For 10 crystals of space group P-3m1 I calculated the formation energy and volume per atom with MACE-MPA-0, using MACE, and collected the results below.

```
crystal,formation energy (eV/atom),volume per atom (Å³)
Rb2Na,0.030,70.91
In3Sb2As,-0.007,26.89
NiPtS2,-0.105,15.07
Ga4In2Au3,-0.229,21.61
Sn6SeS5,-0.407,25.56
Ga3Ni2,-0.413,14.18
Zr2TiC3,-0.819,12.32
Cd3SO2,-0.871,15.82
MgZnO2,-2.133,9.93
LuScAl2O6,-3.444,10.97
```

As a rule, though with exceptions, the volume per atom is larger where the formation energy is higher. NiPtS2 and Sn6SeS5 go against this. NiPtS2 has the higher formation energy of the two (-0.105 eV/atom against -0.407 eV/atom), yet its volume per atom is smaller: 15.07 Å³ against 25.56 Å³. A further exception: Ga3Ni2 has a higher formation energy than Cd3SO2 (-0.413 eV/atom and -0.871 eV/atom), and still its volume per atom of 14.18 Å³ is smaller than the 15.82 Å³ of Cd3SO2.